Calculated quantities: Fermi velocity, volume per atom and density. Set: 17 crystals of two elements. Method: PBEsol. Program: VASP.

\begin{tabular}{lrrrr}
\hline
crystal & structure & mean Fermi velocity (×10⁵ m/s) & volume per atom (Å³) & density (g/cm³) \\
\hline
Mg3Mn & Cu3Au type & 4.651 & 19.2 & 2.77 \\
Mg2Ni & antifluorite & 7.659 & 18.7 & 3.18 \\
CoSi & zinc blende & 5.804 & 15.9 & 4.55 \\
MnAs & P6\_3/mmc & 3.337 & 18.7 & 5.76 \\
LiPd & R-3m & 7.320 & 13.5 & 6.97 \\
Zr3Sn & Fm-3m & 2.304 & 21.4 & 7.62 \\
GaCu3 & Pmmm & 9.915 & 12.1 & 8.91 \\
MnFe2 & CdI2 type & 3.096 & 10.1 & 9.10 \\
CaHg2 & P6/mmm & 5.985 & 24.6 & 9.91 \\
PtSe & zinc blende & 6.517 & 22.1 & 10.28 \\
HfN & zinc blende & 7.499 & 14.4 & 11.14 \\
AgBi & P4/mmm & 11.627 & 23.3 & 11.27 \\
PbBi & WC type & 11.509 & 30.1 & 11.47 \\
ZrAu & P4/nmm & 4.861 & 19.3 & 12.38 \\
LiPt & WC type & 8.601 & 13.4 & 12.47 \\
HgO & I4/mmm & 3.213 & 14.2 & 12.63 \\
PdPt3 & Cmmm & 3.302 & 14.9 & 19.33 \\
\hline
\end{tabular}

The largest value of density is found for PdPt3, the smallest for Mg3Mn. The two values are 19.33 g/cm³ and 2.77 g/cm³. No clear relation between Fermi velocity and density is seen in this table. A close match in Fermi velocity between MnAs and PdPt3 (3.337 ×10⁵ m/s, 3.302 ×10⁵ m/s) is accompanied by a clear difference in density (5.76 g/cm³, 19.33 g/cm³). The 3 crystals that contain platinum have a mean density of 14.03 g/cm³. The others have a mean of 8.40 g/cm³.